Effective electron mass and band gap of crystals that contain hydrogen

This table holds calculated values for 8 crystals that contain hydrogen. It gives their effective electron mass and band gap. r2SCAN+rVV10 in VASP was used. The crystal structures were relaxed beforehand with a different method, r2SCAN+D3(BJ). The column for mean atomic mass follows directly from each formula.

| crystal | mean atomic mass (u) | electron mass (mₑ) | band gap (eV) |
|---|---|---|---|
| H2SO4 (P2_12_12_1) | 14 | 0.54 | 7.01 |
| Mg3H4O5 (P-3m1) | 13 | 0.45 | 4.84 |
| H2SeO4 (P2_12_12_1) | 21 | 0.61 | 4.20 |
| TeH2O4 (P2_12_12_1) | 28 | 0.56 | 2.27 |
| H4C8N (P-1) | 9 | 2.15 | 1.52 |
| PdH12C12N2Cl4 (P-1) | 14 | 1.01 | 1.35 |
| PtH12C12N2Cl4 (P-1) | 17 | 0.91 | 1.08 |
| NiH12C12N2Cl4 (P-1) | 12 | 1.04 | 0.75 |

The effective electron mass is largest for H4C8N (2.15 mₑ) and smallest for Mg3H4O5 (0.45 mₑ). The effective electron mass and the band gap tend to move in opposite directions. A larger effective electron mass mostly goes with a smaller band gap.

H4C8N is an exception. Its effective electron mass is larger than that of PtH12C12N2Cl4 (2.15 mₑ against 0.91 mₑ). But its band gap is larger: 1.52 eV against 1.08 eV. Among the crystals, 4 contain oxygen. On average, their effective electron mass is 0.54 mₑ. The remaining crystals average 1.28 mₑ.